## Crystals of three elements: minimum optical phonon frequency and maximum zone-centre phonon frequency without LO shift

We calculated the minimum optical phonon frequency and maximum zone-centre phonon frequency without LO shift for 10 crystals of three elements, using PBEsol in VASP 6.6.1, and collected the results in the table that follows.

```
crystal   structure  min. optical phonon at Γ (cm⁻¹)  max. phonon at Γ, no LO shift (cm⁻¹)
Sc3GaH12       R-3m                             -238                                1817.5
YGaN2         P-3m1                             -223                                 617.7
MgCdO2          R3m                               84                                 556.5
ZnPbO2       P4/nmm                             -124                                 546.2
In2PN        Pmn2_1                               42                                 500.4
LiGa2Pt     Heusler                              136                                 350.3
BaAl2Si2     I4/mmm                              123                                 345.6
ZnCo2C      Heusler                             -324                                 317.9
Cu2AsF        P-4m2                               41                                 292.2
Mg6Te5Se         Cm                               38                                 279.2
```

Of all the crystals here, the maximum zone-centre phonon frequency without LO shift is highest for Sc3GaH12 (1817.5 cm⁻¹) and lowest for Mg6Te5Se (279.2 cm⁻¹). If you try to line up the minimum optical phonon frequencies against the maximum zone-centre phonon frequencies without LO shift, no clear pattern comes out for these crystals. Of the crystals here, 3 contain gallium. Their mean maximum zone-centre phonon frequency without LO shift is 928.5 cm⁻¹, against 405.4 cm⁻¹ for the others.

If you see a minus sign in front of a phonon frequency here, read it as an imaginary frequency. That means the structure, as it stands, is not stable.